Films that contain platinum and their calculated density of states near the Fermi level and work function

Calculated values of the density of states near the Fermi level and work function are reported here for 7 films that contain platinum. All calculations used PBEsol as implemented in GPAW 26.7.0.

<table>
<tr><th>crystal</th><th>crystal structure</th><th>film</th><th>DOS within 0.2 eV of the Fermi level (states/eV per atom)</th><th>work function (eV)</th></tr>
<tr><td>Ni2Pt(001)</td><td>P2/m</td><td>12.5 Å</td><td>1.650</td><td>5.4</td></tr>
<tr><td>CoPt(110)</td><td>–</td><td>8 Å, Co at the surface</td><td>1.471</td><td>5.2</td></tr>
<tr><td>TiPtSiGe(100)</td><td>–</td><td>7 Å, Pt at the surface</td><td>0.706</td><td>5.0</td></tr>
<tr><td>NiPt2Te3(100)</td><td>–</td><td>8 Å, Te at the surface</td><td>0.528</td><td>4.8</td></tr>
<tr><td>Mg2PtSi(10-10)</td><td>–</td><td>7 Å, Mg at the surface</td><td>0.456</td><td>3.7</td></tr>
<tr><td>Cu2Pt(001)</td><td>I4/mmm</td><td>14.7 Å</td><td>0.401</td><td>4.5</td></tr>
<tr><td>PtSi(001)</td><td>Pnma</td><td>14.8 Å</td><td>0.344</td><td>4.8</td></tr>
</table>

Among the crystals listed, Ni2Pt(001) has the highest density of states near the Fermi level (1.650 states/eV per atom) and PtSi(001) the lowest (0.344 states/eV per atom). In general, the density of states near the Fermi level is higher where the work function is larger, although the trend is not strict. The tendency does not hold for PtSi(001) compared with Mg2PtSi(10-10). Although the work function of PtSi(001) is larger, 4.8 eV as opposed to 3.7 eV, its density of states near the Fermi level of 0.344 states/eV per atom is lower than the 0.456 states/eV per atom of Mg2PtSi(10-10).